The table lists volume per atom, formation energy, density and maximum zone-centre phonon frequency without LO shift for 11 crystals of space group P3m1, calculated with PBEsol in VASP.

| crystal | volume per atom (Å³) | formation energy (eV/atom) | density (g/cm³) | max. phonon at Γ, no LO shift (cm⁻¹) |
|---|---|---|---|---|
| Al2InBP4 | 19.3 | -0.1796 | 3.26 | 675.8 |
| HfHgCO | 16.7 | -0.5937 | 10.12 | 636.8 |
| ZrHgCO | 17.0 | -0.5398 | 7.79 | 619.6 |
| Mg6TeS5 | 24.1 | -1.2827 | 2.49 | 401.1 |
| CaZn2Cd3S6 | 23.6 | -0.8441 | 4.10 | 361.7 |
| GaAgO2 | 13.2 | -0.9876 | 6.61 | 717.6 |
| InBAsP | 19.1 | 0.1510 | 5.04 | 691.3 |
| ZrSi4C5 | 11.4 | -0.1100 | 3.83 | 905.3 |
| Hg2TeS | 30.0 | -0.1129 | 7.77 | 237.4 |
| GaSnPbH | 20.5 | 0.1462 | 8.04 | 1269.3 |
| WSi3C4 | 10.9 | 0.0248 | 5.99 | 830.7 |

In most pairs of crystals, the one with the larger volume per atom has the lower maximum zone-centre phonon frequency without LO shift. The comparison of GaSnPbH with HfHgCO runs against the tendency: the volume per atom of GaSnPbH is larger (20.5 Å³ against 16.7 Å³), whereas its maximum zone-centre phonon frequency without LO shift is higher (1269.3 cm⁻¹ against 636.8 cm⁻¹). The same kind of deviation appears for Al2InBP4 and ZrHgCO. With 19.3 Å³, Al2InBP4 has the larger volume per atom of the two (against 17.0 Å³ for ZrHgCO), and yet its maximum zone-centre phonon frequency without LO shift of 675.8 cm⁻¹ is higher than the value of 619.6 cm⁻¹ for ZrHgCO. Among the 3 crystals that contain sulfur, the maximum zone-centre phonon frequency without LO shift averages 333.4 cm⁻¹. For the remaining crystals, the average is 793.3 cm⁻¹.